Below are calculated density of states near the Fermi level and mean nearest-neighbour distance for 16 crystals of space group P4/mmm. The values come from PBEsol calculations run in the unnamed code.

| crystal | DOS within 0.2 eV of the Fermi level (states/eV per atom) | mean nearest-neighbour distance (Å) |
|---|---|---|
| Hf3TaC4 | 0.18 | 2.2523 |
| Ca2VMnO6 | 0.22 | 2.0051 |
| AlCu2Mo | 0.29 | 2.5445 |
| CdHgTeS | 0.30 | 2.8565 |
| HfTa3C4 | 0.31 | 2.2251 |
| Ca2Ti2O5 | 0.36 | 2.0800 |
| ZnAl7 | 0.38 | 2.8194 |
| Al7In | 0.39 | 2.8552 |
| Al5RuW2 | 0.56 | 2.6824 |
| Gd4BiSbS4 | 0.56 | 2.8509 |
| NbAl2Ir | 0.56 | 2.7542 |
| Ti6AlInC2 | 0.61 | 2.2504 |
| HfVSiC | 0.65 | 2.3000 |
| LiMgPt6 | 0.73 | 2.7141 |
| Ti2AlIr | 1.01 | 2.6936 |
| Ti2CuRh | 1.17 | 2.6348 |

No systematic dependence of the density of states near the Fermi level on the mean nearest-neighbour distance is apparent. Some of the crystals exist only on paper. The calculations do not settle which can be made.